## Data set of crystals of space group Cmcm that contain silicon: linear thermal expansion coefficient at 300 K, Grüneisen parameter, heat capacity at 300 K and Poisson's ratio

The table below gives linear thermal expansion coefficient at 300 K, Grüneisen parameter, heat capacity at 300 K and Poisson's ratio for 9 crystals of space group Cmcm that contain silicon, calculated with PET-OMAD-S using UPET 0.3.1.

```
crystal  linear thermal expansion at 300 K (×10⁻⁶/K)  Grüneisen parameter at 300 K  isobaric heat capacity at 300 K (J/(K·mol of atoms))  Poisson's ratio
Si                                              1.16                         0.173                                                  20.2            0.265
HfSi                                            8.78                         1.692                                                  22.6            0.264
TiSi                                            8.62                         1.524                                                  21.3            0.248
ZrSi                                            8.43                         1.589                                                  22.3            0.231
HfSi2                                           8.76                         1.494                                                  22.3            0.222
YSi                                             9.06                         1.337                                                  23.0            0.219
ZrSi2                                           8.91                         1.499                                                  22.1            0.203
TiSi2                                           9.52                         1.466                                                  21.5            0.200
CaSi                                           13.48                         1.318                                                  23.2            0.197
```

Across the table, a higher Poisson's ratio tends to go with a smaller linear thermal expansion coefficient at 300 K. HfSi and ZrSi go against this tendency. HfSi has the higher Poisson's ratio of the two (0.264 against 0.231), yet its linear thermal expansion coefficient at 300 K (8.78 ×10⁻⁶/K) is larger than that of ZrSi (8.43 ×10⁻⁶/K). The highest Poisson's ratio here is that of Si, 0.265, and the lowest is that of CaSi, 0.197. Down one group of the periodic table, with everything else unchanged, the Poisson's ratio rises step by step: TiSi2 0.200, ZrSi2 0.203, HfSi2 0.222.